# Calculated mean nearest-neighbour distance, band gap and maximum zone-centre phonon frequency without LO shift for crystals that contain beryllium

This entry recorded the mean nearest-neighbour distance, band gap and maximum zone-centre phonon frequency without LO shift of 7 crystals that contain beryllium. All values were calculated at the SCAN level with VASP 6.6.1.

| crystal | mean nearest-neighbour distance (Å) | band gap (eV) | max. phonon at Γ, no LO shift (cm⁻¹) |
|---|---|---|---|
| ZrBeSi (P6_3/mmc) | 2.369 | 0.00 | 674 |
| MgBe2As2 (P-3m1) | 2.383 | 0.79 | 478 |
| MgBe2P2 (P-3m1) | 2.294 | 1.03 | 531 |
| BeTe (zinc blende) | 2.442 | 2.24 | 468 |
| BeSe (zinc blende) | 2.232 | 3.11 | 503 |
| BeS (zinc blende) | 2.104 | 3.59 | 551 |
| BeO (zinc blende) | 1.642 | 7.78 | 719 |

The crystals with the larger mean nearest-neighbour distance generally had the lower maximum zone-centre phonon frequency without LO shift. An exception was ZrBeSi: its mean nearest-neighbour distance of 2.369 Å was larger than the 2.232 Å of BeSe, yet its maximum zone-centre phonon frequency without LO shift, 674 cm⁻¹, was higher than that of BeSe, 503 cm⁻¹. The largest mean nearest-neighbour distance was calculated for BeTe, at 2.442 Å, and the smallest mean nearest-neighbour distance for BeO, at 1.642 Å. The series BeO 1.642 Å, BeS 2.104 Å, BeSe 2.232 Å, BeTe 2.442 Å showed the mean nearest-neighbour distance increasing steadily as one element moved down its group. With a mean nearest-neighbour distance of 2.369 Å, ZrBeSi was close to MgBe2As2 (2.383 Å), but its maximum zone-centre phonon frequency without LO shift of 674 cm⁻¹ differed clearly from the 478 cm⁻¹ of MgBe2As2.